### Calculated surface energy and mean nearest-neighbour distance for films with (100) faces

For 6 films with (100) faces, the table gives surface energy and mean nearest-neighbour distance. Everything in it was computed with MACE-MPA-0+D3(BJ) in MACE.

| crystal | crystal structure | film | surface energy (J/m²) | mean nearest-neighbour distance (Å) |
|---|---|---|---|---|
| TiSnO4(100) | Cmmm | 10.0 Å | 1.34 | 1.95 |
| ZrHfO4(100) | Cmmm | 10.3 Å | 1.27 | 2.03 |
| AlGa4P5(100) | I-4m2 | 7.8 Å | 1.01 | 2.33 |
| ZrGeO4(100) | I-4m2 | 5.7 Å | 0.94 | 1.88 |
| Al2O3(100) | C2/m | 5.8 Å | 0.91 | 1.80 |
| Na5Br2Cl3(100) | C2/m | 18.2 Å | 0.39 | 2.78 |

Of all the crystals listed, Na5Br2Cl3(100) has the largest mean nearest-neighbour distance and Al2O3(100) the smallest mean nearest-neighbour distance: 2.78 Å and 1.80 Å, respectively. I don't see any clear relation between the surface energy and the mean nearest-neighbour distance in this table.